Calculated density and volume per atom of crystals of space group P4/mmm that contain fluorine

This table holds calculated density and volume per atom for 11 crystals of space group P4/mmm that contain fluorine. The calculations were done in VASP at the PBE level. One column, the mean atomic mass, comes from the formula rather than from the calculations.

| crystal | density (g/cm³) | mean atomic mass (u) | volume per atom (Å³) |
|---|---|---|---|
| AlOsF4 | 6.25 | 48.9 | 12.98 |
| ScF5 | 2.84 | 23.3 | 13.62 |
| SiF | 2.81 | 23.5 | 13.92 |
| AuCF | 9.06 | 76.0 | 13.92 |
| Mn2F | 4.93 | 43.0 | 14.48 |
| HgPtSeF3 | 9.15 | 88.6 | 16.08 |
| W2IF | 12.23 | 128.4 | 17.43 |
| TaF3 | 5.53 | 59.5 | 17.88 |
| MnPdBrF2 | 5.05 | 55.9 | 18.35 |
| TlMo4F | 9.02 | 101.2 | 18.64 |
| Na2F | 1.78 | 21.7 | 20.16 |

No crystal in the table exceeds the density of W2IF, which is 12.23 g/cm³, and none falls below that of Na2F, which is 1.78 g/cm³. On the whole, a higher density goes together with a higher mean atomic mass in this table. One exception is AlOsF4. Its density is higher than that of TaF3 (6.25 g/cm³ against 5.53 g/cm³), and still its mean atomic mass, at 48.9 u, is lower than that of TaF3, at 59.5 u. TaF3 is less dense than AlOsF4 even though its atoms are heavier. The reason is that they take up more room, with a volume per atom of 17.88 Å³ against 12.98 Å³, and density is the mean atomic mass divided by the volume per atom.

Densities calculated with PBE are usually slightly too low, because the volumes come out slightly larger than measured.